We use VASP with r2SCAN+rVV10 to calculate the minimum direct gap and ionisation energy of 6 sheets that contain germanium. The table shows the results. The calculations use crystal structures that we relax beforehand with r2SCAN+D3(BJ).

```json
[
  {"crystal": "Ge3Sb2O9", "form": "single layer", "minimum direct gap (eV)": 4.698, "ionisation energy (eV)": 6.7},
  {"crystal": "ZnGeCl6", "form": "2 layers", "minimum direct gap (eV)": 3.025, "ionisation energy (eV)": 8.0},
  {"crystal": "GeSnSe4", "form": "single layer", "minimum direct gap (eV)": 0.681, "ionisation energy (eV)": 6.1},
  {"crystal": "La2GeBr2", "form": "3 layers", "minimum direct gap (eV)": 0.661, "ionisation energy (eV)": 4.9},
  {"crystal": "Ge3As2P", "form": "2 layers", "minimum direct gap (eV)": 1.351, "ionisation energy (eV)": 5.2},
  {"crystal": "TiGeTe6", "form": "2 layers", "minimum direct gap (eV)": 0.508, "ionisation energy (eV)": 4.9}
]
```

As a rule, the table shows a larger minimum direct gap for crystals whose ionisation energy is higher. ZnGeCl6 does not follow this trend. Its ionisation energy is higher than that of Ge3Sb2O9 (8.0 eV against 6.7 eV), but its minimum direct gap is smaller (3.025 eV against 4.698 eV). Ge3Sb2O9 has the largest minimum direct gap in the table (4.698 eV), and TiGeTe6 has the smallest minimum direct gap (0.508 eV).